### Crystals of three elements: elastic constant C11, Debye temperature and volume per atom

I ran PET-OMat-S calculations in UPET for 8 crystals of three elements. The table gives the resulting elastic constant C11, Debye temperature and volume per atom for each of them.

<table>
<tr><th>crystal</th><th>C11 (GPa)</th><th>elastic Debye temperature (K)</th><th>volume per atom (Å³)</th></tr>
<tr><td>CsSnBr3 (cubic perovskite)</td><td>43.7</td><td>140</td><td>41.1</td></tr>
<tr><td>Cu6Br3N (Fm-3m)</td><td>73.8</td><td>127</td><td>17.5</td></tr>
<tr><td>Al6NiCu2 (P-3m1)</td><td>149.6</td><td>415</td><td>15.8</td></tr>
<tr><td>Co2Ni2Ag (R-3m)</td><td>292.4</td><td>384</td><td>12.3</td></tr>
<tr><td>Mo6Si2Ge (P-62m)</td><td>298.9</td><td>372</td><td>15.0</td></tr>
<tr><td>Ga2InN3 (P-3m1)</td><td>352.1</td><td>560</td><td>10.9</td></tr>
<tr><td>TaVFe2 (P4/mmm)</td><td>361.4</td><td>371</td><td>12.9</td></tr>
<tr><td>Ta3Cr3N4 (P4mm)</td><td>509.2</td><td>519</td><td>10.8</td></tr>
</table>

The volume per atom ranges from 10.8 Å³ for Ta3Cr3N4 up to 41.1 Å³ for CsSnBr3. On the whole, elastic constant C11 falls as volume per atom rises in this table, though not in every case. There are exceptions, such as Mo6Si2Ge and Co2Ni2Ag: Mo6Si2Ge has the larger volume per atom (15.0 Å³ against 12.3 Å³), yet its elastic constant C11 is higher (298.9 GPa against 292.4 GPa).